Take 11 films that contain indium. Their surface energy, mean nearest-neighbour distance, density of states near the Fermi level and work function, as listed below, were obtained from PBEsol calculations in the unnamed plane-wave code.

```
crystal           crystal structure    film  surface energy (J/m²)  mean nearest-neighbour distance (Å)  DOS within 0.2 eV of the Fermi level (states/eV per atom)  work function (eV)
InSb(100)                     I-4m2  11.6 Å                   0.33                                3.018                                                      0.367               4.470
GaInSb2(010)                     Cm  11.3 Å                   0.38                                2.881                                                      0.350               4.398
In5Sn(10-10)                    R32   6.6 Å                   0.44                                3.074                                                      0.485               4.011
La4InTe3(100)                I4/mmm  12.8 Å                   0.55                                3.144                                                      0.462               3.216
InAgSe2(100)                 P4/nmm   5.9 Å                   0.56                                2.666                                                      0.593               4.781
Y4InAgHg2(11-20)               R-3m   7.8 Å                   1.03                                3.095                                                      1.056               3.686
LaInCu2(110)                Heusler   9.6 Å                   1.09                                2.772                                                      0.707               3.060
La2InNi2(100)                P4/mbm  11.3 Å                   1.21                                2.677                                                      0.778               2.719
Ti2In5(100)                  P4/mbm  14.9 Å                   1.31                                2.900                                                      0.911               3.872
MnInCu4(10-10)               P6_3mc   4.2 Å                   1.47                                2.489                                                      0.575               4.315
ThInNi(10-10)                 P-62m  12.5 Å                   1.57                                2.749                                                      0.734               3.178
```

Put the surface energy next to the density of states near the Fermi level. Where the surface energy is higher, the density of states near the Fermi level is mostly higher as well. MnInCu4(10-10) and Y4InAgHg2(11-20) break the pattern. The surface energy of MnInCu4(10-10) is higher: 1.47 J/m² against 1.03 J/m². But its density of states near the Fermi level is lower: 0.575 states/eV per atom against 1.056 states/eV per atom. The same thing happens with ThInNi(10-10) and Ti2In5(100). ThInNi(10-10) has a surface energy of 1.57 J/m², and Ti2In5(100) has 1.31 J/m². That gives ThInNi(10-10) the higher surface energy. But in density of states near the Fermi level it is 0.734 states/eV per atom against 0.911 states/eV per atom, so ThInNi(10-10)'s density of states near the Fermi level is lower. In the table, Y4InAgHg2(11-20) has the highest density of states near the Fermi level. That value is 1.056 states/eV per atom. At the other end sits GaInSb2(010), with 0.350 states/eV per atom.